### The maximum atomic spin moment and density of states near the Fermi level of aluminium-doped crystals

This section treats 16 aluminium-doped crystals. The table gives their maximum atomic spin moment and density of states near the Fermi level, each computed with PBEsol in the unnamed code.

| crystal | crystal structure | defect | max. spin moment of an atom (μB) | DOS within 0.4 eV of the Fermi level (states/eV per atom) |
|---|---|---|---|---|
| CsEuSi4 | Pmmm | Al-doped, cell of 24 atoms | 6.63 | 1.4 |
| MnPt3 | Cu3Au type | Al-doped, cell of 32 atoms | 3.79 | 0.7 |
| Fe2CoGe | F-43m | Al-doped, cell of 32 atoms | 2.67 | 0.6 |
| MnGaCo2 | Heusler | Al-doped, cell of 32 atoms | 2.67 | 0.7 |
| FeCo3Ni3Pt | P-4m2 | Al-doped, cell of 32 atoms | 2.65 | 1.1 |
| Fe2Ni | Immm | Al-doped, cell of 27 atoms | 2.55 | 1.0 |
| FeNi | R-3m | Al-doped, cell of 32 atoms | 2.41 | 1.1 |
| MnB2 | P6/mmm | Al-doped, cell of 24 atoms | 2.12 | 0.3 |
| LaMn2Ge2 | I4/mmm | Al-doped, cell of 25 atoms | 2.03 | 0.7 |
| CoPt | P4/mmm | Al-doped, cell of 32 atoms | 1.90 | 1.1 |
| Sr2RuSnO6 | I4/m | Al-doped, cell of 40 atoms | 1.17 | 0.3 |
| Co2B | I4/mcm | Al-doped, cell of 24 atoms | 1.04 | 1.1 |
| Co3Si | P6_3/mmc | Al-doped, cell of 24 atoms | 1.02 | 1.4 |
| VSe2 | – | Al-doped, sheet, cell of 36 atoms | 0.85 | 0.6 |
| Ni7Cu | Fm-3m | Al-doped, cell of 32 atoms | 0.52 | 1.4 |
| ThCo2Si2 | I4/mmm | Al-doped, cell of 25 atoms | 0.43 | 0.8 |

For the maximum atomic spin moment, Al-doped CsEuSi4 marks the upper end of the table at 6.63 μB, and Al-doped ThCo2Si2 marks the lower end at 0.43 μB. The data reveal no systematic link between the density of states near the Fermi level and the maximum atomic spin moment.